Crystals that contain aluminium: elastic constant C13, Young's modulus and maximum zone-centre phonon frequency without LO shift

Below are the elastic constant C13, Young's modulus and maximum zone-centre phonon frequency without LO shift of 11 crystals that contain aluminium. All values come from calculations with MACE-MPA-0 in MACE.

```
crystal	C13 (GPa)	Young's modulus (GPa)	max. phonon at Γ, no LO shift (cm⁻¹)
ScAl2GaSe6 (R3)	42.19	67.1	269.5
TiAl3Co2 (P-3m1)	53.65	120.8	312.1
AlGa4InAs6 (P3m1)	30.08	74.4	335.3
Al4NiCu (P4/mmm)	67.08	132.1	361.4
Al2Ga3Bi2P3 (R3m)	36.55	57.2	417.1
Ti4AlAsC2 (P-6m2)	97.92	223.4	540.4
TaCrAlC (P6_3mc)	119.72	291.3	550.8
La2MnAlO6 (P4/mmm)	128.45	228.9	581.4
La2AlFeO6 (R-3)	93.70	208.7	585.1
Sc3AlN4 (R-3m)	87.32	361.8	683.8
AlPb2SbO6 (P4/mmm)	97.92	219.7	706.3
```

The Young's modulus and the elastic constant C13 tend to rise together: crystals with a higher Young's modulus mostly show a higher elastic constant C13. With a Young's modulus of 361.8 GPa, Sc3AlN4 exceeds Ti4AlAsC2 (223.4 GPa) in this respect, yet the elastic constant C13 of Sc3AlN4, 87.32 GPa, is lower than that of Ti4AlAsC2, 97.92 GPa. The 3 crystals that contain gallium have a mean Young's modulus of 66.2 GPa, the others one of 223.3 GPa.